For 9 crystals of four elements, the band gaps were determined by calculation. The method was LDA and the code was GPAW 26.7.0. All structures had been optimised with r2SCAN before the present calculations. The mean atomic mass listed in the table is obtained from the composition alone and not from the calculations.

| crystal | structure | mean atomic mass (u) | band gap (eV) |
|---|---|---|---|
| Hg3TeSeS | Imm2 | 140.1 | 0.000 |
| InCu3AuBi | P-6m2 | 118.6 | 0.000 |
| ZnPbSeS | P3m1 | 95.9 | 0.516 |
| BaHf2PbO6 | P4/mmm | 79.8 | 3.361 |
| Al4In2Sb3As3 | Cm | 77.3 | 0.178 |
| Ge2BiSbS5 | Cm | 70.7 | 0.470 |
| CaAlSbS | R3m | 55.2 | 1.317 |
| CsLaTi2O6 | P4/mmm | 46.4 | 1.570 |
| Sr2VInO6 | Fm-3m | 43.7 | 1.598 |

The 3 crystals that contain oxygen have a mean band gap of 2.176 eV, compared with 0.413 eV for the remainder. A higher mean atomic mass is, for the most part, accompanied by a smaller band gap. Comparing BaHf2PbO6 with CaAlSbS illustrates a departure from the trend. With a mean atomic mass of 79.8 u against 55.2 u, BaHf2PbO6 might be expected to follow the pattern, yet its band gap of 3.361 eV is larger than the 1.317 eV found for CaAlSbS. A further exception is found for ZnPbSeS and Al4In2Sb3As3: ZnPbSeS has the higher mean atomic mass of the two (95.9 u against 77.3 u), yet its band gap (0.516 eV) is larger than that of Al4In2Sb3As3 (0.178 eV).

Calculations of this sort leave open whether every crystal here can be made, and some remain purely theoretical.